Computed values of gap between filled and empty levels and distance to the site's neighbours for point defects in crystals that contain calcium

The following table gives calculated values for the gap between filled and empty levels and distance to the site's neighbours of 17 point defects in crystals that contain calcium. All values come from r2SCAN calculations performed in the unnamed plane-wave code.

```
crystal      crystal structure                      defect  gap between filled and empty levels (eV)  mean distance to neighbours (Å)
CaO2                      C2/c  Sr-doped, cell of 54 atoms                                      3.68                            2.507
Ca3As2P                  P-62m  Li-doped, cell of 36 atoms                                      0.00                            2.977
BaCaTi2O6                 Amm2  Pb-doped, cell of 40 atoms                                      2.66                            2.836
CaC2                      C2/m  Si-doped, cell of 72 atoms                                      1.37                            1.674
Ca3Zn2Cu2P4              P-3m1  Ge-doped, cell of 33 atoms                                      0.00                            2.380
BaSrCa2Sb2O               I4mm   N-doped, cell of 35 atoms                                      0.00                            2.442
CaZnC2O6                   R-3  Ga-doped, cell of 40 atoms                                      0.00                            1.809
CaSb2O6                  P-31m                     4.17% N                                      2.21                            2.067
CaSiO3        cubic perovskite   S-doped, cell of 40 atoms                                      3.42                            2.095
CaSeO4                  I4_1/a   F-doped, cell of 24 atoms                                      1.03                            2.207
Ca2AsH                  P4/mmm   P-doped, cell of 32 atoms                                      0.02                            3.030
SrCa4O5                   C2/m   P-doped, cell of 30 atoms                                      0.50                            2.696
CaO                  rock salt                     3.7% Ge                                      0.00                            2.653
Ca2Ta2O7                 Fd-3m   S-doped, cell of 44 atoms                                      2.21                            2.337
SrCa2F6                 I4/mmm                      10% In                                      0.74                            2.431
Ca2SnO4                   Pbam   V-doped, cell of 28 atoms                                      1.52                            2.000
CaCu2S2                  P-3m1   O-doped, cell of 45 atoms                                      1.56                            2.446
```

Among the crystals in the table, P-doped Ca2AsH has the largest distance to the site's neighbours, at 3.030 Å, while Si-doped CaC2 has the smallest, at 1.674 Å. Knowing the gap between filled and empty levels of a crystal in the table gives little indication of its distance to the site's neighbours.